We calculated the mean nearest-neighbour distance and ionisation energy for 7 films that contain oxygen, using PBE in Quantum ESPRESSO, and collected the results in the table that follows.

\begin{tabular}{lrrrr}
\hline
crystal & crystal structure & film & mean nearest-neighbour distance (Å) & ionisation energy (eV) \\
\hline
SiGeO4(100) & Cmmm & 6.1 Å & 1.7551 & 8.16 \\
SiO2(110) & I-4 & 12.5 Å & 1.6059 & 8.09 \\
MgSiO3(0001) & R-3 & 13.7 Å & 1.8235 & 5.12 \\
TaNbO5(010) & Cm & 5.8 Å & 1.8728 & 6.23 \\
GeSnO4(010) & P2\_1/c & 9.4 Å & 1.9090 & 7.95 \\
Cs2HgO2(110) & I4/mmm & 9.6 Å & 2.3388 & 3.63 \\
Cs6IClO2(11-20) & P-6m2 & 8.1 Å & 2.9879 & 2.57 \\
\hline
\end{tabular}

If you sort by mean nearest-neighbour distance, the ionisation energies tend to drop as you go, so a larger mean nearest-neighbour distance mostly goes with a lower ionisation energy. The tendency does not hold for every pair. GeSnO4(010) has the larger mean nearest-neighbour distance (1.9090 Å against 1.8235 Å for MgSiO3(0001)), yet its ionisation energy of 7.95 eV is higher than that of MgSiO3(0001), at 5.12 eV. If you split the table, the 3 crystals that contain silicon come to a mean ionisation energy of 7.12 eV, and the rest to 5.09 eV.